Crystals of space group Pm-3m that contain oxygen: band gaps

For 12 crystals of space group Pm-3m that contain oxygen, the band gaps given here were computed at the HSEsol level using VASP. The geometries were taken from an earlier relaxation performed with PBE. The mean atomic mass given in the table is derived from the composition alone.

```
crystal  band gap (eV)  mean atomic mass (u)
Rb3BrO             1.5                    70
Sr3SnO             0.2                    80
Sr3PbO             0.2                    97
Mg3ZnO4            3.9                    25
Mg3CdO4            2.5                    31
Cs3BrO             1.3                    99
Ca3SiO             0.4                    33
SnPb3O             0.0                   151
Ca3GeO             0.5                    42
Ca3SnO             0.4                    51
Yb3SnO             0.0                   131
Ca3CO              0.8                    30
```

No consistent direction of the band gap is seen down the group: Ca3CO 0.8 eV, Ca3SiO 0.4 eV, Ca3GeO 0.5 eV, Ca3SnO 0.4 eV. Crystals with a higher mean atomic mass tend to have a smaller band gap, although the trend is not without exceptions.

A case that does not fit is the comparison of Cs3BrO (mean atomic mass 99 u, band gap 1.3 eV) with Ca3SiO (mean atomic mass 33 u, band gap 0.4 eV), where the higher mean atomic mass is accompanied by a larger band gap. Splitting the table by whether the crystals contain tin gives mean band gaps of 0.2 eV for those 4 and 1.4 eV for the rest.